The table gives density of states near the Fermi level, degree of spin polarisation near the Fermi level and maximum atomic spin moment of 6 crystals of two elements. These are calculated values, obtained with LDA in the unnamed code. Geometry relaxation was done with a different method, PBEsol, before these calculations. Note on the mass column: it is taken from the formula and was not calculated.

```
crystal    structure  mean atomic mass (u)  DOS within 0.2 eV of the Fermi level (states/eV per atom)  degree of spin polarisation (%)  max. spin moment of an atom (μB)
TaCo2    cubic Laves                  99.6                                                        1.5                            10.14                               0.2
CrAs       NiAs type                  63.5                                                        0.7                            18.49                               2.0
CrSb       NiAs type                  86.9                                                        0.6                            20.03                               2.5
FeGe           P2_13                  64.2                                                        0.9                            48.79                               1.0
FePb           P2_13                 131.5                                                        1.3                            64.66                               2.2
FeSn           P2_13                  87.3                                                        1.1                            69.49                               1.3
```

Crystals with a higher density of states near the Fermi level mostly have a higher mean atomic mass as well. TaCo2 and FePb do not fit. With 1.5 states/eV per atom against 1.3 states/eV per atom, TaCo2 has the higher density of states near the Fermi level. Its mean atomic mass, 99.6 u, is nonetheless lower than that of FePb, 131.5 u.

TaCo2 has the highest density of states near the Fermi level in the table, at 1.5 states/eV per atom. CrSb has the lowest, at 0.6 states/eV per atom. The density of states near the Fermi level increases step by step down the group: FeGe 0.9 states/eV per atom, FeSn 1.1 states/eV per atom, FePb 1.3 states/eV per atom.